We calculated the density of states near the Fermi level and Fermi velocity of 11 crystals of space group P-6m2 with r2SCAN in VASP and list the results below. Structural relaxation preceded these calculations and used PBE. The mean atomic mass requires no calculation, since the formula alone fixes it.

| crystal | DOS within 0.2 eV of the Fermi level (states/eV per atom) | mean atomic mass (u) | mean Fermi velocity (×10⁵ m/s) |
|---|---|---|---|
| SrPbP | 0.270 | 108.60 | 7.415 |
| InAu2Sb | 0.339 | 157.63 | 9.678 |
| CaPbP | 0.347 | 92.75 | 6.501 |
| BaPbP | 0.348 | 125.17 | 6.347 |
| Mn2SbAs | 0.470 | 76.64 | 5.318 |
| W2CO | 0.477 | 98.92 | 5.648 |
| ZrNbC2 | 0.590 | 52.04 | 3.230 |
| HfNbC2 | 0.596 | 73.85 | 3.204 |
| AlCo3 | 0.710 | 50.95 | 3.179 |
| MnCo3 | 0.712 | 57.93 | 3.045 |
| CoCuRu2 | 0.820 | 81.15 | 4.461 |

The lowest Fermi velocity, 3.045 ×10⁵ m/s, belongs to MnCo3, and the highest, 9.678 ×10⁵ m/s, to InAu2Sb. Crystals with a higher Fermi velocity tend to have a higher mean atomic mass as well.

SrPbP is an exception: its Fermi velocity is higher than that of BaPbP (7.415 ×10⁵ m/s against 6.347 ×10⁵ m/s), yet its mean atomic mass is lower (108.60 u against 125.17 u). Of the crystals listed, 3 contain cobalt. Their Fermi velocity averages 3.562 ×10⁵ m/s, that of the others 5.918 ×10⁵ m/s. Moving down the group gives no uniform change in Fermi velocity: CaPbP 6.501 ×10⁵ m/s, SrPbP 7.415 ×10⁵ m/s, BaPbP 6.347 ×10⁵ m/s.